Recorded below are the surface energy, band gap and ionisation energy of 8 films that contain hydrogen. Every value was calculated with PBEsol using SIESTA.

| crystal | crystal structure | film | surface energy (J/m²) | band gap (eV) | ionisation energy (eV) |
|---|---|---|---|---|---|
| BaTlSiH(11-20) | P3m1 | 9.0 Å | 0.76 | 0.536 | 3.700 |
| BaSrH4(101) | P4/mmm | 7.1 Å | 0.32 | 1.966 | 3.801 |
| NaHO(010) | P2_1/m | 8.4 Å | 0.49 | 2.975 | 3.956 |
| BaAlAgH6(110) | F-43m | 8.1 Å | 0.40 | 1.022 | 4.481 |
| BaHCl(100) | P4/nmm | 8.7 Å | 0.51 | 3.913 | 4.661 |
| Cs2PtH6(110) | Fm-3m | 6.3 Å | 0.18 | 4.249 | 5.007 |
| AgHF2(11-20) | R-3m | 5.5 Å | 0.27 | 2.141 | 5.869 |
| Na2PtH6(110) | Fm-3m | 10.2 Å | 0.31 | 3.531 | 6.037 |

On the whole, the ionisation energy is lower where the surface energy is higher. BaHCl(100) and BaSrH4(101) do not fit the pattern. With 0.51 J/m², BaHCl(100) has a higher surface energy than BaSrH4(101) with 0.32 J/m², yet the ionisation energy of BaHCl(100) (4.661 eV) is higher than that of BaSrH4(101) (3.801 eV). For the 4 crystals that contain barium, the mean ionisation energy comes to 4.161 eV. The remaining crystals average 5.217 eV.